Calculated mean nearest-neighbour distance and net spin moment per atom of films that contain phosphorus

This table summarises the mean nearest-neighbour distance and net spin moment per atom of 11 films that contain phosphorus. Each value comes from a PBEsol calculation run in GPAW.

| crystal | crystal structure | film | mean nearest-neighbour distance (Å) | net moment per atom (μB) |
|---|---|---|---|---|
| Mn3Sb2P(10-10) | – | 10 Å, P at the surface | 2.562 | 1.5 |
| Mn3AsP2(100) | – | 8 Å, As at the surface | 2.296 | 1.0 |
| MnP(001) | Pnma | 5.8 Å | 2.260 | 0.9 |
| CsMnP(100) | P4/nmm | 5.7 Å | 2.624 | 0.8 |
| Mn3BP2(100) | – | 8 Å, B at the surface | 2.150 | 0.8 |
| CrPtSbP(10-10) | – | 7 Å, P at the surface | 2.550 | 0.8 |
| V2PSe(11-20) | – | 7 Å, P at the surface | 2.364 | 0.8 |
| NbMnP(010) | Pnma | 5.4 Å | 2.376 | 0.6 |
| SrCo2P2(101) | I4/mmm | 3.5 Å | 2.315 | 0.3 |
| KTiPBr(11-20) | R3m | 3.8 Å | 2.622 | 0.2 |
| LaCo2P2(101) | I4/mmm | 7.1 Å | 2.313 | 0.0 |

In terms of net spin moment per atom, the extremes are Mn3Sb2P(10-10) (1.5 μB) and LaCo2P2(101) (0.0 μB). Within this set, knowing the mean nearest-neighbour distance of a crystal says little about its net spin moment per atom.

A near-identical mean nearest-neighbour distance, 2.296 Å for Mn3AsP2(100) and 2.313 Å for LaCo2P2(101), does not bring a similar net spin moment per atom. The values are 1.0 μB and 0.0 μB. The 6 crystals that contain manganese have a mean net spin moment per atom of 0.9 μB, compared with 0.4 μB for the rest.